For this exercise I calculated the exciton binding energy and energy of the first bright exciton of 6 crystals that contain magnesium with HSE06+BSE, running VASP 6.6.1, and collected the results in the table below. All calculations start from structures relaxed with another method, PBEsol. Unlike the other columns, the mean atomic mass needs no calculation beyond the formula.

| crystal | mean atomic mass (u) | binding energy of the lowest direct exciton (eV) | first bright exciton (eV) |
|---|---|---|---|
| MgV2O6 (C2/m) | 24.7 | 1.75 | 2.55 |
| Mg2GeO4 (I-42d) | 26.5 | 0.76 | 4.41 |
| MgNb2O6 (C2/m) | 34.0 | 1.11 | 4.43 |
| MgHfAl2O6 (R3) | 35.3 | 0.76 | 6.18 |
| MgSc2HfO6 (R3) | 38.9 | 0.98 | 5.47 |
| MgTa2O6 (C2/m) | 53.6 | 1.25 | 4.86 |

As a rule, where the energy of the first bright exciton is higher, the mean atomic mass is higher too. Among the exceptions I count MgHfAl2O6 and MgTa2O6. Here the crystal with the higher energy of the first bright exciton, MgHfAl2O6 (6.18 eV against 4.86 eV), has the lower mean atomic mass (35.3 u against 53.6 u).